Results for films with (10-10) faces: surface energy, work function and density of states near the Fermi level

This table gives the surface energy, work function and density of states near the Fermi level of 9 films with (10-10) faces. All values were calculated with LDA using VASP.

| crystal | crystal structure | film | surface energy (J/m²) | work function (eV) | DOS within 0.2 eV of the Fermi level (states/eV per atom) |
|---|---|---|---|---|---|
| ZrTiN2(10-10) | R-3m | 3.6 Å | 3.087 | 3.27 | 0.67 |
| AlCo2Pb2(10-10) | P-3m1 | 10.4 Å | 1.676 | 4.15 | 0.97 |
| HfTi2CN2(10-10) | P-3m1 | 5.3 Å | 3.576 | 4.16 | 0.55 |
| Nb2GaC(10-10) | P6_3/mmc | 13.4 Å | 3.137 | 4.32 | 0.53 |
| W2Mo(10-10) | P-3m1 | 3.8 Å | 3.727 | 4.53 | 1.04 |
| AgAuSn2(10-10) | P-3m1 | 3.7 Å | 0.705 | 4.57 | 0.49 |
| LiCu2Sn(10-10) | P6_3/mmc | 7.3 Å | 1.715 | 5.02 | 0.44 |
| Pd2Ge(10-10) | P-62m | 17.3 Å | 1.702 | 5.02 | 0.26 |
| NiPd(10-10) | R-3m | 3.8 Å | 2.274 | 5.29 | 1.89 |

For these crystals, knowing the surface energy says little about the work function. Of the crystals in the table, NiPd(10-10) has the largest work function (5.29 eV) and ZrTiN2(10-10) the smallest (3.27 eV). ZrTiN2(10-10) and Nb2GaC(10-10) have nearly the same surface energy (3.087 J/m² and 3.137 J/m²), but clearly different work functions (3.27 eV and 4.32 eV).